This table reports the band gap and effective electron mass of 11 crystals that contain hafnium, calculated with PBEsol using GPAW. For every crystal, the structure entering these calculations had first been relaxed with PBE. Mean atomic masses were obtained from the formulas and are not outputs of the calculations.

\begin{tabular}{lrrr}
\hline
crystal & band gap (eV) & electron mass (mₑ) & mean atomic mass (u) \\
\hline
Zr2HfTiS8 (P-4m2) & 0.30 & 0.153 & 55.44 \\
Sr2HfPbO6 (P4/mmm) & 0.57 & 0.202 & 65.69 \\
HfSi2GeO8 (Pmmm) & 1.53 & 0.409 & 36.27 \\
Zr2HfTiO8 (P-4m2) & 2.28 & 1.243 & 44.73 \\
ZrHfSiO6 (P3m1) & 2.37 & 1.444 & 43.75 \\
HfIn2SiO7 (Cm) & 2.55 & 0.409 & 49.84 \\
BaSrHf2O6 (I-42m) & 3.76 & 0.607 & 67.79 \\
ZrHf3O8 (C222) & 4.15 & 0.626 & 62.89 \\
ZrHfO4 (P2\_1/m) & 4.18 & 0.847 & 55.62 \\
Zr3HfO8 (P2) & 4.21 & 1.373 & 48.35 \\
ZrHf3O8 (Cm) & 4.58 & 3.281 & 62.89 \\
\hline
\end{tabular}

Crystals with a larger band gap tend to have a larger effective electron mass as well. This does not hold for BaSrHf2O6 compared with Zr2HfTiO8. With a larger band gap, 3.76 eV versus 2.28 eV, BaSrHf2O6 nonetheless has a smaller effective electron mass, 0.607 mₑ versus 1.243 mₑ.

In general, PBEsol yields band gaps smaller than the measured ones.